In Quantum ESPRESSO, with PBEsol, the Fermi velocity and density of states near the Fermi level were calculated for 11 crystals of three elements, and the table reports the results. The crystal structures had been relaxed with r2SCAN before these calculations. From the formula alone follows the mean atomic mass, which is therefore not a calculated quantity.

```
crystal            mean Fermi velocity (×10⁵ m/s)  mean atomic mass (u)  DOS within 0.2 eV of the Fermi level (states/eV per atom)
Mg2PdPt (Heusler)                           7.721                    88                                                        0.4
HfWC2 (Pmm2)                                3.026                    97                                                        0.7
ZrTiN2 (R-3m)                               6.636                    42                                                        0.4
NbW2Mo (Pm)                                 7.518                   139                                                        0.4
Nb2GeC (R-3m)                               4.847                    68                                                        0.6
Nb2SiC (R-3m)                               4.452                    56                                                        0.6
ZrTiN2 (P4/mmm)                             7.162                    42                                                        0.4
NbWC2 (Pmm2)                                3.643                    75                                                        0.6
TaWC2 (Pmm2)                                3.669                    97                                                        0.6
In2TeS (R-3m)                               7.100                    97                                                        0.5
Ga2TeS (R-3m)                               8.461                    75                                                        0.4
```

In general, a higher Fermi velocity goes with a lower density of states near the Fermi level in this table. The tendency does not hold for In2TeS and ZrTiN2 (R-3m). Of the two, In2TeS has the higher Fermi velocity (7.100 ×10⁵ m/s against 6.636 ×10⁵ m/s), while its density of states near the Fermi level is higher: 0.5 states/eV per atom against 0.4 states/eV per atom. The Fermi velocity ranges from 3.026 ×10⁵ m/s for HfWC2 to 8.461 ×10⁵ m/s for Ga2TeS.